### A table of electron–phonon coupling constant, Young's modulus, product of resistivity and mean free path and phonon-limited resistivity at 300 K for crystals with the fcc structure

For 6 crystals with the fcc structure we calculated the electron–phonon coupling constant, Young's modulus, product of resistivity and mean free path and phonon-limited resistivity at 300 K with PBEsol, using ABINIT, and the results are collected in the table below.

```
crystal,electron–phonon coupling λ,Young's modulus (GPa),resistivity × mean free path (×10⁻¹⁶ Ω m²),resistivity from phonons at 300 K (μΩ cm)
Cu,0.12,162.5,6.5,2
Au,0.17,71.8,8.3,2
Rh,0.36,430.1,3.2,4
Pd,0.34,148.7,4.1,8
Ca,0.15,21.4,11.9,10
Ti,1.20,99.3,5.3,37
```

- The product of resistivity and mean free path and the Young's modulus broadly move in opposite directions: a larger product of resistivity and mean free path usually comes with a lower Young's modulus.
- Cu and Pd go against this tendency: with a product of resistivity and mean free path of 6.5 ×10⁻¹⁶ Ω m², Cu exceeds Pd (4.1 ×10⁻¹⁶ Ω m²) in this respect, yet its Young's modulus, 162.5 GPa, is higher than that of Pd, 148.7 GPa.
- Rh stands out with the highest Young's modulus, 430.1 GPa, whereas the lowest value, 21.4 GPa, is found for Ca.